Here are 6 crystals that contain aluminium, each with its maximum atomic spin moment, mean nearest-neighbour distance and band gap as calculated by PBEsol. The calculations were run in VASP.

<table>
<tr><th>crystal</th><th>structure</th><th>max. spin moment of an atom (μB)</th><th>mean nearest-neighbour distance (Å)</th><th>band gap (eV)</th></tr>
<tr><td>Al2Ni2CuAg5</td><td>Pm</td><td>0.311</td><td>2.626</td><td>0.00</td></tr>
<tr><td>Al2FeRu</td><td>P4/mmm</td><td>0.870</td><td>2.515</td><td>0.00</td></tr>
<tr><td>Mn2AlAu</td><td>P4/mmm</td><td>3.343</td><td>2.677</td><td>0.00</td></tr>
<tr><td>YAl8Fe4</td><td>I4/mmm</td><td>1.367</td><td>2.560</td><td>0.00</td></tr>
<tr><td>Gd2TiAlO6</td><td>Fm-3m</td><td>6.539</td><td>2.025</td><td>0.00</td></tr>
<tr><td>AlNiF5</td><td>Immm</td><td>1.699</td><td>1.810</td><td>0.96</td></tr>
</table>

On the whole, the mean nearest-neighbour distance and the band gap move in opposite directions: where the mean nearest-neighbour distance is larger, the band gap is usually smaller. The largest mean nearest-neighbour distance belongs to Mn2AlAu (2.677 Å), while AlNiF5 has the smallest (1.810 Å).